Debye temperature, lattice parameter a, elastic constant C33 and elastic constant C13 across crystals of space group R32 that contain aluminium, computed values

The table below lists the Debye temperature, lattice parameter a, elastic constant C33 and elastic constant C13 of 7 crystals of space group R32 that contain aluminium, all calculated with PBEsol in the unnamed code.

| crystal | elastic Debye temperature (K) | a (Å) | C33 (GPa) | C13 (GPa) |
|---|---|---|---|---|
| Ti3Ta3Al2 | 317 | 7.203 | 196.6 | 123 |
| Ti3Al2W3 | 352 | 7.086 | 277.3 | 140 |
| Al2Ru3Mo3 | 436 | 6.886 | 353.6 | 193 |
| YAlO3 | 597 | 5.335 | 229.3 | 122 |
| AlInO3 | 588 | 5.189 | 294.8 | 121 |
| Al5Mo | 617 | 4.907 | 283.9 | 74 |
| AlGaO3 | 757 | 4.891 | 399.2 | 127 |

Among these crystals, AlGaO3 has the smallest lattice parameter a, 4.891 Å, while Ti3Ta3Al2 has the largest lattice parameter a, 7.203 Å. If you compare two crystals from the table, the one with the larger lattice parameter a usually has the lower Debye temperature. The tendency does not hold for YAlO3 and AlInO3. The lattice parameter a of YAlO3 is larger, 5.335 Å compared with 5.189 Å, but its Debye temperature, 597 K, is higher than that of AlInO3, 588 K. The mean lattice parameter a is 5.138 Å among the 3 crystals that contain oxygen and 6.521 Å among the rest.